For 13 crystals of space group Fmmm, the transverse speed of sound and Young's modulus were calculated with MACE-MPA-0, using MACE, and are collected in the table.

```
crystal        transverse speed of sound (km/s)  Young's modulus (GPa)
FeCo7Ni8                                   3.56                  286.8
CoNiB                                      3.63                  281.7
Ta2Al9W                                    3.78                  257.1
HfSiGe2Sn4O16                              3.84                  250.6
NbMo2                                      3.05                  241.1
Cr2Pd3Pt3                                  2.55                  236.1
FeNi8Pt7                                   2.41                  229.3
AlW2                                       2.43                  223.1
Nb2Re                                      2.59                  222.3
MnFe4Co6Ni4Pd                              3.04                  206.1
Ga2Pd3Pt3                                  1.98                  150.7
HfGeO4                                     1.86                   32.6
CsSnPbBr5                                  1.14                   15.3
```

At the top of the range in Young's modulus stands FeCo7Ni8 with 286.8 GPa. At the bottom stands CsSnPbBr5 with 15.3 GPa. In general, the transverse speed of sound is higher where the Young's modulus is higher. Not all crystals follow this pattern. For FeCo7Ni8, the Young's modulus is 286.8 GPa and thus higher than the 250.6 GPa of HfSiGe2Sn4O16, while the transverse speed of sound of FeCo7Ni8 (3.56 km/s) is lower than that of HfSiGe2Sn4O16 (3.84 km/s).